Crystals of space group P3 and their computed band gap and mean nearest-neighbour distance

We calculated band gap and mean nearest-neighbour distance for 8 crystals of space group P3. The method was PBE, and the program was CP2K. The band gaps here come from PBE. They are usually smaller than measured values.

| crystal | band gap (eV) | mean nearest-neighbour distance (Å) |
|---|---|---|
| Pd6SiGe2 | 0.00 | 2.508 |
| Zr2HfW3N6 | 0.00 | 2.095 |
| ZrSi2GeO8 | 4.34 | 1.668 |
| SiGe3O8 | 3.34 | 1.699 |
| TiSi2CO8 | 3.57 | 1.542 |
| SiGe2SnO8 | 2.67 | 1.718 |
| Hf3Ru3BiAs2 | 0.00 | 2.638 |
| Si2GeCO8 | 3.89 | 1.536 |

On the whole, the band gap drops as the mean nearest-neighbour distance rises. The tendency does not hold for ZrSi2GeO8 and TiSi2CO8. ZrSi2GeO8 has a larger mean nearest-neighbour distance (1.668 Å vs. 1.542 Å). Its band gap is nonetheless larger (4.34 eV vs. 3.57 eV). The 5 crystals that contain oxygen have a mean band gap of 3.56 eV. The others average 0.00 eV.